The values in the table are the distance to the site's neighbours, change in volume per atom and substitution energy of 7 silver-doped crystals, each calculated with r2SCAN in the unnamed code.

| crystal | crystal structure | defect | mean distance to neighbours (Å) | change in volume (%) | substitution energy (eV) |
|---|---|---|---|---|---|
| MnAl2FeRh4 | P4/mmm | Ag-doped, cell of 32 atoms | 2.65 | 1.00 | 2.167 |
| MoP2 | Cmc2_1 | Ag-doped, cell of 36 atoms | 2.61 | 1.53 | 4.114 |
| MgZnTe2 | R3m | Ag-doped, cell of 32 atoms | 2.77 | 0.57 | 1.545 |
| Ti4O5 | I4/m | Ag-doped, cell of 36 atoms | 2.29 | 2.43 | 4.535 |
| Cd3Hg3Te4Se2 | Cm | Ag-doped, cell of 24 atoms | 2.74 | -1.24 | 0.550 |
| PbTiO3 | P4mm | Ag-doped, cell of 40 atoms | 2.07 | 0.81 | 11.758 |
| Ti | P6/mmm | Ag-doped, cell of 36 atoms | 2.98 | -0.38 | 0.795 |

The distance to the site's neighbours ranged from 2.07 Å for Ag-doped PbTiO3 to 2.98 Å for Ag-doped Ti. The distance to the site's neighbours and the substitution energy tended to move in opposite directions in this table. The tendency did not hold for Ag-doped MgZnTe2 and Ag-doped Cd3Hg3Te4Se2. Although Ag-doped MgZnTe2 had the larger distance to the site's neighbours, 2.77 Å against 2.74 Å, its substitution energy was higher (1.545 eV against 0.550 eV).

The defect energies were for neutral defects, with atoms taken from or given to the pure elements.